Results for crystals that contain silicon: densities

Below are the densities of 13 crystals that contain silicon. They were calculated with VASP, using PBE. Mean atomic masses were taken from the formulas and did not come from the calculations.

| crystal | structure | mean atomic mass (u) | density (g/cm³) |
|---|---|---|---|
| SiC3 | Cu3Au type | 16.03 | 3.21 |
| Si2B3 | Cmcm | 17.72 | 3.07 |
| SiN | P4/nmm | 21.05 | 2.80 |
| SiF2 | fluorite | 22.03 | 2.73 |
| Si7B | P-4m2 | 25.93 | 2.34 |
| Si2SnB3 | P4mm | 34.55 | 4.53 |
| GaSi2S2 | P-3m1 | 38.00 | 3.02 |
| RuSi4 | F-43m | 42.68 | 4.45 |
| ZrSi3 | P6/mmm | 43.87 | 4.56 |
| TaSi6 | P1 | 49.92 | 5.06 |
| SiSe2 | fluorite | 62.01 | 4.78 |
| RuSi | CsCl type | 64.58 | 8.48 |
| SiGe7 | P-43m | 67.06 | 4.75 |

Crystals with a higher mean atomic mass mostly had a higher density as well. One exception was Si7B: its mean atomic mass was higher than that of SiC3 (25.93 u against 16.03 u), yet its density was lower (2.34 g/cm³ against 3.21 g/cm³).

Si7B had heavier atoms than SiC3, yet it was less dense. The reason was the volume per atom, which was 18.39 Å³ for Si7B and 8.30 Å³ for SiC3. The comparison of SiF2 with Si2B3 gave another exception. SiF2 had the higher mean atomic mass, at 22.03 u against 17.72 u, and yet its density was lower, at 2.73 g/cm³ against 3.07 g/cm³. Although its atoms were heavier, SiF2 was the less dense of the two because they took up more room, with a volume per atom of 13.38 Å³ against 9.59 Å³ for Si2B3. RuSi had the highest density in the table (8.48 g/cm³), and Si7B had the lowest density (2.34 g/cm³).